### Crystals of space group P6_3mc that contain carbon: minimum optical phonon frequency, lattice parameter a and formation energy

Values of minimum optical phonon frequency, lattice parameter a and formation energy are given for 12 crystals of space group P6_3mc that contain carbon. All were calculated with PBEsol in Quantum ESPRESSO.

| crystal | min. optical phonon at Γ (cm⁻¹) | a (Å) | formation energy (eV/atom) |
|---|---|---|---|
| TiVWC | -82.1 | 2.9189 | -0.16 |
| ZrSi2C3 | -47.2 | 3.2093 | -0.04 |
| TiRuWC | 41.7 | 2.9353 | -0.36 |
| VInC2 | 51.4 | 3.4134 | 0.67 |
| TiSi2C3 | 52.7 | 3.1382 | -0.15 |
| TaGaC2 | 67.9 | 3.4395 | 0.28 |
| TiAlWC | 71.0 | 2.9935 | -0.52 |
| SnC | 75.2 | 3.5623 | 0.76 |
| VGaC2 | 80.0 | 3.2938 | 0.41 |
| NbGaC2 | 82.1 | 3.4370 | 0.33 |
| NbSiC2 | 83.7 | 3.2005 | 0.14 |
| VAlC2 | 117.2 | 3.2892 | 0.16 |

Across the table, the lattice parameter a ranges from 2.9189 Å for TiVWC to 3.5623 Å for SnC. The table shows a tendency for the formation energy to be higher in crystals whose lattice parameter a is larger. An exception is TaGaC2: its lattice parameter a is larger than that of VInC2 (3.4395 Å against 3.4134 Å), but its formation energy is lower (0.28 eV/atom against 0.67 eV/atom). Likewise, TiAlWC has a larger lattice parameter a than TiVWC (2.9935 Å and 2.9189 Å), but a lower formation energy (-0.52 eV/atom and -0.16 eV/atom). The series VAlC2 3.2892 Å, VGaC2 3.2938 Å, VInC2 3.4134 Å shows the lattice parameter a rising at each step as the varied element moves down its group.

Where a frequency in the table is negative, the mode is imaginary. This indicates that the structure, as given, is not stable.